## Crystals that contain titanium: volume per atom, density and minimum direct gap

The following table gathers calculated volume per atom, density and minimum direct gap for 14 crystals that contain titanium. The calculations were performed in GPAW at the PBEsol level.

| crystal | structure | volume per atom (Å³) | density (g/cm³) | minimum direct gap (eV) |
|---|---|---|---|---|
| Ce2TiO6 | P-3m1 | 11.820 | 6.620 | 1.145 |
| Zr2HfTiO8 | Immm | 12.046 | 6.167 | 2.656 |
| NaHfTiBiO6 | F-43m | 12.518 | 7.353 | 1.292 |
| TiCoAs | half-Heusler | 14.206 | 7.080 | 2.105 |
| BaTiO3 | Amm2 | 12.784 | 6.058 | 2.399 |
| TiGe3O8 | Cmmm | 9.736 | 5.597 | 1.822 |
| Sc2Ti2Se7 | C2/m | 26.416 | 4.220 | 0.258 |
| ZrTi2Pb3O9 | Pm | 13.161 | 8.012 | 2.215 |
| CaTi2PbO6 | I-42m | 11.611 | 6.278 | 1.821 |
| ZrTiZn2O6 | R3 | 11.295 | 5.378 | 2.800 |
| KLaTi2O6 | I-42m | 11.756 | 5.223 | 1.980 |
| Ti2CO2 | I-4m2 | 12.530 | 3.704 | 0.838 |
| TiGe2SnO6 | P4mm | 12.795 | 5.293 | 2.465 |
| TiGe3O6 | P4/mmm | 10.915 | 5.504 | 1.867 |

At 26.416 Å³, the volume per atom of Sc2Ti2Se7 is the largest in the table, whereas that of TiGe3O8, at 9.736 Å³, is the smallest. Knowing the density of a crystal in this set would tell one little about its volume per atom. Dividing the mean atomic mass, in u, by the volume per atom, in Å³, and multiplying by 1.6605 gives the density in g/cm³.